# Values of density, effective hole mass, lattice parameter a and band gap calculated for crystals of space group P3m1

We calculated the density, effective hole mass, lattice parameter a and band gap of 6 crystals of space group P3m1 with optB88-vdW in VASP 6.6.1 and list the results below.

```
crystal     density (g/cm³)  hole mass (mₑ)  a (Å)  band gap (eV)
GeBi3SbTe7             7.03           0.097  4.399            0.4
Al2InAsP2              3.61           0.246  4.044            1.4
YScAlN3                4.89           0.436  3.201            0.4
GeBi3SbS7              5.75           0.457  4.001            0.6
SnPBr                  4.66           0.506  3.939            0.5
YScGaN3                5.71           0.643  3.260            0.9
```

Ordered by lattice parameter a, the crystals fall roughly into the reverse order of effective hole mass. Compared with YScAlN3, SnPBr has a larger lattice parameter a (3.939 Å against 3.201 Å) but a larger effective hole mass (0.506 mₑ against 0.436 mₑ), contrary to the trend.